Calculations with PET-OMat-S+D3(BJ) in UPET were carried out for 8 crystals that contain boron, and the resulting formation energy and minimum optical phonon frequency are tabulated below.

| crystal | structure | formation energy (eV/atom) | min. optical phonon at Γ (cm⁻¹) |
|---|---|---|---|
| ScB5N6 | P-62m | -1.0503 | -337.9 |
| ScB6N7 | Fmm2 | -1.1335 | -272.1 |
| B2PN | P-6m2 | 0.1489 | -220.7 |
| InBAsN | P-6m2 | 0.5053 | -100.3 |
| GaB3P2N2 | Imm2 | -0.0648 | 22.2 |
| AlB3P2N2 | Imm2 | -0.2348 | 32.9 |
| GaInBP3 | P3m1 | -0.0218 | 41.9 |
| AlB5SbN5 | Cm | -0.8396 | 52.7 |

At one end of the range lies AlB5SbN5, whose minimum optical phonon frequency of 52.7 cm⁻¹ is the highest in the table. At the other end lies ScB5N6, with -337.9 cm⁻¹. When the minimum optical phonon frequency is compared with the formation energy, no consistent pattern is found for these crystals. In the table, imaginary phonon frequencies are written as negative numbers. A negative entry therefore indicates that the structure is not stable in this form.